### Effective electron mass, longitudinal speed of sound, elastic constant C11 and electronic permittivity calculated for crystals that contain fluorine

For this part of the report, 14 crystals that contain fluorine were calculated with PBE in Quantum ESPRESSO 7.5, and their effective electron mass, longitudinal speed of sound, elastic constant C11 and electronic permittivity are given in the table.

```
crystal                    electron mass (mₑ)  longitudinal speed of sound (km/s)  C11 (GPa)  electronic relative permittivity
AlF3 (ReO3 type)                          0.5                                 8.8        289                             1.904
CdF2 (fluorite)                           0.4                                 4.6        163                             2.849
Sr3CdF8 (Pm-3m)                           0.6                                 4.8        125                             2.357
KMgF3 (cubic perovskite)                  0.5                                 6.4        123                             2.065
RbKMg2F6 (Fm-3m)                          0.5                                 5.9        116                             2.127
LiF (rock salt)                           0.9                                 7.1        110                             2.045
RbKCa2F6 (Fm-3m)                          0.5                                 5.3        103                             2.074
BaSrF4 (P4/mmm)                           0.5                                 4.6         92                             2.282
CsCdF3 (cubic perovskite)                 0.4                                 4.0         92                             2.608
CsCaF3 (cubic perovskite)                 0.5                                 4.5         91                             2.313
CsSrF3 (cubic perovskite)                 0.5                                 4.0         83                             2.201
LiAgF2 (P3m1)                             0.8                                 3.7         51                             3.060
AgHF2 (R-3m)                              0.6                                 3.3         41                             2.333
Cs2PbF6 (Fm-3m)                           1.3                                 1.9         17                             2.125
```

Crystals with a higher longitudinal speed of sound tended to have a higher elastic constant C11 as well. This did not hold for LiF and CdF2. The longitudinal speed of sound of LiF was higher, 7.1 km/s against 4.6 km/s, yet its elastic constant C11 was lower, 110 GPa against 163 GPa. AlF3 came out with the highest elastic constant C11, 289 GPa, and Cs2PbF6 with the lowest elastic constant C11, 17 GPa.